The 11 films with (11-20) faces in the table below were treated with HSE06 in the unnamed plane-wave code, and their calculated ionisation energy and minimum direct gap are listed.

```
crystal           crystal structure    film  ionisation energy (eV)  minimum direct gap (eV)
ScInS2(11-20)              P6_3/mmc   3.7 Å                     6.1                    3.101
ZnSe(11-20)                     R3m   8.0 Å                     6.4                    3.021
CaSnO3(11-20)                   R-3  11.0 Å                     7.3                    3.973
Hf2CN4(11-20)                 P-3m1   3.5 Å                     5.4                    2.678
Pb5Te3Se2(11-20)               R-3m   4.5 Å                     5.1                    1.823
Y2ZnNiO6(11-20)                 R-3   5.4 Å                     7.3                    2.127
MgCN2(11-20)               P6_3/mmc   8.1 Å                     5.9                    4.340
BaMg2As2(11-20)               P-3m1   6.7 Å                     4.2                    1.572
SrTa2O6(11-20)                P-31m   7.9 Å                     8.5                    5.914
BaAgP(11-20)               P6_3/mmc   4.4 Å                     3.3                    1.159
CaCu2S2(11-20)                P-3m1   7.7 Å                     4.6                    2.240
```

Of the crystals considered, SrTa2O6(11-20) has the highest ionisation energy, at 8.5 eV, whereas BaAgP(11-20), at 3.3 eV, has the lowest. In general, the ionisation energy tends to be higher where the minimum direct gap is larger. The comparison of MgCN2(11-20) with Y2ZnNiO6(11-20) runs counter to this trend. Although MgCN2(11-20) has the larger minimum direct gap of the two (4.340 eV against 2.127 eV), its ionisation energy is lower (5.9 eV against 7.3 eV). The 3 crystals that contain oxygen have a mean ionisation energy of 7.7 eV, compared with 5.1 eV for the remainder.